For 11 crystals that contain boron, the formation energy and density were calculated with PBE using CP2K 2026.2, and the results are collected in the table.

```json
[
  {"crystal": "NbBC2 (P6_3mc)", "formation energy (eV/atom)": 0.513, "density (g/cm³)": 5.10},
  {"crystal": "InB4Sb5 (R3m)", "formation energy (eV/atom)": 0.417, "density (g/cm³)": 5.82},
  {"crystal": "In3B5As8 (Pm)", "formation energy (eV/atom)": 0.247, "density (g/cm³)": 5.22},
  {"crystal": "In4BAs2P3 (R3m)", "formation energy (eV/atom)": 0.043, "density (g/cm³)": 4.74},
  {"crystal": "Ga5BP3N3 (Cm)", "formation energy (eV/atom)": -0.109, "density (g/cm³)": 4.58},
  {"crystal": "Zr6Sn2B (P-62m)", "formation energy (eV/atom)": -0.469, "density (g/cm³)": 6.93},
  {"crystal": "Sc3SnB (Pm-3m)", "formation energy (eV/atom)": -0.620, "density (g/cm³)": 4.35},
  {"crystal": "ScBN2 (P3m1)", "formation energy (eV/atom)": -0.687, "density (g/cm³)": 3.38},
  {"crystal": "ScB2N3 (P3m1)", "formation energy (eV/atom)": -0.708, "density (g/cm³)": 3.54},
  {"crystal": "TiB (Pnma)", "formation energy (eV/atom)": -0.856, "density (g/cm³)": 4.57},
  {"crystal": "Ba3GeSnB6O16 (P1)", "formation energy (eV/atom)": -2.380, "density (g/cm³)": 4.42}
]
```

Of the crystals in the table, NbBC2 had the highest formation energy, at 0.513 eV/atom, and Ba3GeSnB6O16 the lowest formation energy, at -2.380 eV/atom. The formation energy and the density mostly rose together: crystals with a higher formation energy generally showed a higher density. NbBC2 did not follow this tendency. Its formation energy was higher than that of Zr6Sn2B (0.513 eV/atom against -0.469 eV/atom), yet its density was lower, at 5.10 g/cm³ against 6.93 g/cm³. A further deviation appeared when ScBN2 was compared with Ba3GeSnB6O16. The density of ScBN2 came out lower (3.38 g/cm³ against 4.42 g/cm³), although ScBN2 had the higher formation energy (-0.687 eV/atom against -2.380 eV/atom). We compared the 3 crystals that contain tin with the rest: their mean formation energy was -1.156 eV/atom, compared with -0.143 eV/atom for the others.